## Calculated maximum atomic spin moment and distance to the site's neighbours for point defects in crystals that contain boron

This file holds maximum atomic spin moment and distance to the site's neighbours for 11 point defects in crystals that contain boron. The values come from r2SCAN calculations run in the unnamed plane-wave code.

```
crystal,crystal structure,defect,max. spin moment of an atom (μB),mean distance to neighbours (Å)
CuBC4N4,P-43m,"Co-doped, cell of 40 atoms",1.98,1.905
ThWB4,Cmmm,"Mn-doped, cell of 24 atoms",3.15,2.448
MnB2,P6/mmm,"Zn-doped, cell of 24 atoms",3.34,2.331
Co2B,I4/mcm,12.5% P,1.47,2.203
MnFe2NiB2,Fmm2,"Li-doped, cell of 36 atoms",2.91,2.524
AlIn2BN4,I-4,"Zn-doped, cell of 40 atoms",0.11,2.113
B,R-3m,8.33% Be,0.25,1.876
GaBO3,R-3c,"Cd-doped, cell of 40 atoms",0.20,2.024
AgBC4N4,P-43m,"Se-doped, cell of 40 atoms",0.41,1.687
BN,wurtzite,"Fe-doped, cell of 72 atoms",3.48,1.816
AlBN2,Pmc2_1,"Cd-doped, cell of 32 atoms",0.19,2.100
```

The distance to the site's neighbours does not follow the maximum atomic spin moment in any clear way in these data. For the 5 crystals that contain nitrogen, the distance to the site's neighbours averages 1.924 Å. For the remaining crystals it averages 2.234 Å. The distance to the site's neighbours is largest for Li-doped MnFe2NiB2 and smallest for Se-doped AgBC4N4. The values are 2.524 Å and 1.687 Å.